**Calculated formation energy and mean nearest-neighbour distance for crystals that contain titanium**

Listed below are formation energy and mean nearest-neighbour distance of 18 crystals that contain titanium. All values were calculated with PET-OMat-S using UPET.

| crystal | structure | formation energy (eV/atom) | mean nearest-neighbour distance (Å) |
|---|---|---|---|
| ScTiN2 | P4mm | −1.85 | 2.14 |
| Hf2TiN3 | C2/m | −1.79 | 2.19 |
| Zr3Ti5N4 | Amm2 | −1.30 | 2.13 |
| Ti2Ta3C5 | C2/m | −0.80 | 2.19 |
| TiZnCu2S4 | I-4 | −0.75 | 2.31 |
| TiTa3C4 | P4/mmm | −0.74 | 2.19 |
| YTiGe | P4/nmm | −0.72 | 2.83 |
| ZrTi2PdSi4 | Pm | −0.61 | 2.51 |
| ZrTiGe2 | Pmma | −0.53 | 2.72 |
| Ti2PdSi3 | C222 | −0.50 | 2.57 |
| Zr3TiAl3Si | Pm | −0.45 | 2.84 |
| TiTa2Si3Ge3 | C2 | −0.37 | 2.62 |
| Ti2NiMo | Heusler | −0.28 | 2.66 |
| TiCd | P4/nmm | −0.07 | 2.88 |
| Ti3Mn | Cmmm | −0.02 | 2.49 |
| HfTi2 | C2/m | 0.03 | 2.92 |
| HfTiV2Mo8 | Pmm2 | 0.14 | 2.74 |
| TiNiCuW | F-43m | 0.15 | 2.62 |

- Crystals with a higher formation energy mostly have a larger mean nearest-neighbour distance as well.
- Ti3Mn and YTiGe go against this tendency. The formation energy of Ti3Mn is −0.02 eV/atom and that of YTiGe is −0.72 eV/atom, but the mean nearest-neighbour distance of Ti3Mn, 2.49 Å, is smaller than that of YTiGe, 2.83 Å.
- The 3 crystals that contain nitrogen have a mean formation energy of −1.65 eV/atom, the others one of −0.37 eV/atom.